The table below gives the maximum shift of a host atom, defect formation energy and outward shift of the neighbours of 15 sulfur vacancies in crystals that contain sulfur. I calculated all values with SevenNet-0 in SevenNet.

```
crystal        crystal structure                                                      defect  max. shift of a host atom (Å)  defect formation energy (eV)  mean outward shift of neighbours (Å)
BiSbTe2S                       –  S vacancy (next to 2 Bi and 4 Sb), sheet, cell of 19 atoms                          0.058                          1.10                                   0.0
V3S4                      P6_3/m                   S vacancy (6-fold site), cell of 27 atoms                          0.066                          2.68                                   0.0
PbS                    rock salt                                 S vacancy, cell of 31 atoms                          0.085                          1.48                                   0.1
WMoS4                          –   S vacancy (next to 1 Mo and 2 W), sheet, cell of 35 atoms                          0.086                          2.70                                   0.0
SnPb2S3                    P-3m1                  S vacancy (next to 6 Pb), cell of 23 atoms                          0.176                          1.57                                   0.0
Pb3SeS2                   I4/mmm                                 S vacancy, cell of 29 atoms                          0.182                          1.36                                   0.1
CaSO4                       Cmcm                                 S vacancy, cell of 35 atoms                          0.200                         13.79                                  -0.2
Bi2Sb2Te2SeS3                  –            S vacancy (site 1 of 3), sheet, cell of 19 atoms                          0.209                          0.98                                   0.0
V4GeS8                     F-43m                   S vacancy (4-fold site), cell of 25 atoms                          0.218                          1.50                                   0.1
HfS2                           –                          S vacancy, sheet, cell of 35 atoms                          0.346                         -0.21                                   0.3
B2CS                         R3m                                 S vacancy, cell of 27 atoms                          0.395                          1.75                                   0.4
MgSn2Se2S                  P-3m1                                 S vacancy, cell of 23 atoms                          0.407                          1.31                                  -0.1
CuS                     P6_3/mmc                   S vacancy (4-fold site), cell of 35 atoms                          0.689                          1.07                                   0.4
Zn5HgTeS5                   P3m1                   S vacancy (site 1 of 5), cell of 35 atoms                          0.962                          3.85                                  -0.1
LiHS                      Pmc2_1                   S vacancy (site 2 of 2), cell of 23 atoms                          1.404                          2.26                                  -1.4
```

The maximum shift of a host atom does not follow the outward shift of the neighbours in any evident way here. Of the crystals in the table, the S vacancy in LiHS has the largest maximum shift of a host atom (1.404 Å) and the S vacancy in BiSbTe2S the smallest (0.058 Å). I treat the defects as neutral and give their energies for exchange of atoms with the pure elements.